Calculated minimum direct gaps of crystals of three elements

The minimum direct gaps of 8 crystals of three elements were calculated with LDA in GPAW, and the results are collected in the following table. Keep in mind where the structures come from. They were relaxed earlier with r2SCAN. The mean atomic mass is listed for reference. It was not computed. It is fixed by the formula.

```
crystal           mean atomic mass (u)  minimum direct gap (eV)
AlGaO3 (R3c)                     28.94                     4.06
TaAlO4 (I4_1md)                  45.32                     2.48
Sr6ZrO8 (Fm-3m)                  49.66                     3.69
HfGeO4 (P6_3mc)                  52.52                     4.49
AlIn3N4 (Cm)                     53.43                     0.38
RbSe3Cl (R3m)                    71.57                     0.99
MgCdSe2 (P-4m2)                  73.66                     1.23
In2CdSe4 (P-42m)                 93.99                     0.75
```

- In this set, HfGeO4 has the largest minimum direct gap: 4.49 eV. AlIn3N4 lies at the other end, with 0.38 eV.
- The mean atomic mass and the minimum direct gap tend to move in opposite directions in this table. A crystal with a higher mean atomic mass will most often have a smaller minimum direct gap. A few may break the pattern.
- Not every pair follows the trend. For HfGeO4 the mean atomic mass is 52.52 u and the minimum direct gap is 4.49 eV. For TaAlO4 they are 45.32 u and 2.48 eV. So HfGeO4 has the higher mean atomic mass, but its minimum direct gap is larger.